### Calculated density and effective electron mass for crystals of space group I4_1/a

Below you'll find 8 crystals of space group I4_1/a with their density and effective electron mass. These are calculated values. The method was PBE, run in VASP 6.6.1. PBE usually gives volumes slightly larger than measured. So its densities are slightly too low.

```
crystal,density (g/cm³),electron mass (mₑ)
BiVO4,6.84,1.1
TaBiSe4,6.89,0.6
BiAsO4,7.32,0.6
BaTeO4,5.10,0.5
MgZnF4,3.95,0.5
MnZnF4,4.45,0.5
Li4PH,1.16,0.4
Li4AsH,1.90,0.3
```

Crystals with a higher density mostly have a larger effective electron mass as well. It is a tendency, not a strict rule. BiAsO4 is one case that doesn't fit. Its density of 7.32 g/cm³ is higher than the 6.84 g/cm³ of BiVO4. Its effective electron mass of 0.6 mₑ is smaller than the 1.1 mₑ of BiVO4. The density ranges from 1.16 g/cm³ for Li4PH to 7.32 g/cm³ for BiAsO4.